### Table of mean nearest-neighbour distance, formation energy and density for crystals of space group P3m1

For 15 crystals of space group P3m1, the mean nearest-neighbour distance, formation energy and density were calculated with vdW-DF-cx in SIESTA and are given in the table. The mean atomic mass is given by the composition and needs no calculation.

| crystal | mean atomic mass (u) | mean nearest-neighbour distance (Å) | formation energy (eV/atom) | density (g/cm³) |
|---|---|---|---|---|
| Pt4Se3SO4 | 92.77 | 2.27 | -0.40 | 10.5 |
| PdBrCl | 73.92 | 2.57 | -0.48 | 5.6 |
| Ti2V3MoN6 | 35.71 | 2.07 | -1.53 | 6.5 |
| Cd6Se5S | 91.78 | 2.63 | -0.58 | 5.4 |
| Al2GaSbAs2 | 65.88 | 2.52 | -0.30 | 4.3 |
| Ti4Te3Se3S2 | 72.94 | 2.58 | -1.15 | 5.4 |
| In2Au3SnBi3 | 174.02 | 2.91 | -0.03 | 10.8 |
| ScGaGe2Te5 | 99.77 | 2.86 | -0.45 | 5.9 |
| Sn2PbSe2S | 105.77 | 2.98 | -0.62 | 6.5 |
| ZnCdSeS | 72.21 | 2.44 | -0.67 | 5.1 |
| W4Te3S5 | 106.54 | 2.54 | -0.57 | 8.7 |
| MgSnO2 | 43.75 | 2.09 | -1.81 | 4.6 |
| In3Ag5Au4 | 139.31 | 2.86 | -0.11 | 12.6 |
| BiAsS2 | 87.01 | 2.71 | -0.26 | 6.0 |
| Si4GeC3 | 27.63 | 1.97 | 0.05 | 3.4 |

As a tendency, the density increases with the mean atomic mass. The tendency does not hold for Cd6Se5S and Ti2V3MoN6. Although Cd6Se5S has a higher mean atomic mass, 91.78 u against 35.71 u, its density of 5.4 g/cm³ is lower than the 6.5 g/cm³ of Ti2V3MoN6. One might expect Cd6Se5S to be denser, because its atoms are heavier. They also take up more room, however. The volume per atom is 28.46 Å³ for Cd6Se5S and 9.12 Å³ for Ti2V3MoN6. With density given by mass over volume per atom, this makes Cd6Se5S the less dense of the two. The density ranges from 3.4 g/cm³ for Si4GeC3 to 12.6 g/cm³ for In3Ag5Au4. Pt4Se3SO4 and Cd6Se5S have nearly the same mean atomic mass (92.77 u and 91.78 u) but clearly different densities (10.5 g/cm³ and 5.4 g/cm³).